We calculate the change in volume per atom and distance to the site's neighbours of 10 point defects in crystals that contain copper with r2SCAN, using the unnamed code, and collect the values in the table below.

```
crystal	crystal structure	defect	change in volume (%)	mean distance to neighbours (Å)
KCuH3	I4/mcm	Rb-doped, cell of 40 atoms	1.7	2.8973
AlCu	C2/m	Ga-doped, cell of 30 atoms	0.1	2.7235
AlCuPt2	P4/mmm	12.5% Si	-0.2	2.6818
CuPd	CsCl type	12.5% Pt	2.2	2.6486
BaCu	P6_3/mmc	25% Pd	2.2	2.5875
GaCuS2	Pmn2_1	25% Ge	2.3	2.4678
Cu2GeSe3	Imm2	As-doped, cell of 30 atoms	-0.2	2.3382
Cu2ZnSnS4	I-4	Ga-doped, cell of 40 atoms	2.3	2.3115
SrCuO2	P4/mmm	8.33% Al	0.1	1.8442
CaCu2O3	Pmmn	4.17% H	-0.6	1.6255
```

The change in volume per atom does not follow the distance to the site's neighbours in any clear way here. For AlCuPt2 with 12.5% Si and CuPd with 12.5% Pt, the change in volume per atom differs clearly (−0.2 % and 2.2 %), although the distance to the site's neighbours is nearly the same (2.6818 Å and 2.6486 Å).